**Density of states near the Fermi level and work function of films that contain oxygen**

Let me start with what is in the table: 8 films that contain oxygen and their density of states near the Fermi level and work function, each value from an unnamed-code calculation with r2SCAN. Before any of these calculations, the crystal structures had been relaxed with PBE, which is another method.

| crystal | crystal structure | film | DOS within 0.2 eV of the Fermi level (states/eV per atom) | work function (eV) |
|---|---|---|---|---|
| RuBiO3(11-20) | R3c | 5.8 Å | 0.7 | 4.39 |
| IrWO5(110) | Amm2 | 6.8 Å | 0.3 | 6.67 |
| IrMoO5(010) | Amm2 | 5.9 Å | 0.4 | 5.63 |
| HfWO4(010) | Cmmm | 14.0 Å | 0.6 | 3.43 |
| Ca3Cu2Cl2O4(101) | I4/mmm | 7.6 Å | 0.4 | 5.40 |
| TaWO4(100) | P-42_1m | 5.0 Å | 0.4 | 5.16 |
| CuO(101) | P4_2/mmc | 7.7 Å | 0.7 | 5.50 |
| VO2(100) | P4_2/mnm | 6.9 Å | 0.4 | 6.06 |

If we look down the work function column, IrWO5(110) has the largest work function, 6.67 eV, while HfWO4(010) has the smallest work function, 3.43 eV. On the whole, work function and density of states near the Fermi level pull in opposite directions, in the sense that crystals whose work function is larger mostly have a lower density of states near the Fermi level.

Not every pair fits. With 5.50 eV, CuO(101) has a larger work function than TaWO4(100) (5.16 eV), and still its density of states near the Fermi level of 0.7 states/eV per atom is higher than that of TaWO4(100), 0.4 states/eV per atom. Look at Ca3Cu2Cl2O4(101) and CuO(101). Their work function is nearly the same (5.40 eV, 5.50 eV), but the density of states near the Fermi level is not: 0.4 states/eV per atom for Ca3Cu2Cl2O4(101), 0.7 states/eV per atom for CuO(101).